Below are calculated lattice parameter c and density for 6 crystals of space group I4/m that contain nitrogen. The values come from optB88-vdW calculations run in SIESTA. The mean atomic mass follows directly from the composition and is not a calculated quantity.

```
crystal  c (Å)  mean atomic mass (u)  density (g/cm³)
YSc4N5    4.61                  33.9              4.6
ZrHf4N5   4.56                  87.5             12.3
Sc4GaN5   4.49                  32.0              4.7
ZrW4N5    4.47                  89.7             13.5
Sc4AlN5   4.47                  27.7              4.2
ZrTi4N5   4.35                  35.3              5.7
```

The largest lattice parameter c belongs to YSc4N5 and the smallest lattice parameter c to ZrTi4N5. Sorting by lattice parameter c leaves the density without a recognizable pattern.